This table holds calculated band gap, maximum zone-centre phonon frequency without LO shift, mean nearest-neighbour distance and minimum optical phonon frequency for 7 crystals of space group R-3m. The method was PBEsol, and the program SIESTA 5.4.2.

| crystal | band gap (eV) | max. phonon at Γ, no LO shift (cm⁻¹) | mean nearest-neighbour distance (Å) | min. optical phonon at Γ (cm⁻¹) |
|---|---|---|---|---|
| KN3 | 4.236 | 2085 | 1.62 | 127.80 |
| LiLuO2 | 4.014 | 507 | 2.24 | 163.77 |
| Ba2PBr | 1.381 | 219 | 3.23 | 70.85 |
| SiGe | 0.421 | 486 | 2.40 | 81.97 |
| NaTiS2 | 0.000 | 390 | 2.55 | 163.50 |
| NiCu4 | 0.000 | 302 | 2.48 | 75.85 |
| Zn2TeSe | 0.000 | 187 | 2.72 | 45.49 |

In general, the band gap is larger where the maximum zone-centre phonon frequency without LO shift is higher. An exception is found in NaTiS2 and Ba2PBr: the maximum zone-centre phonon frequency without LO shift of NaTiS2 is higher (390 cm⁻¹ against 219 cm⁻¹), but its band gap of 0.000 eV is smaller than the 1.381 eV of Ba2PBr.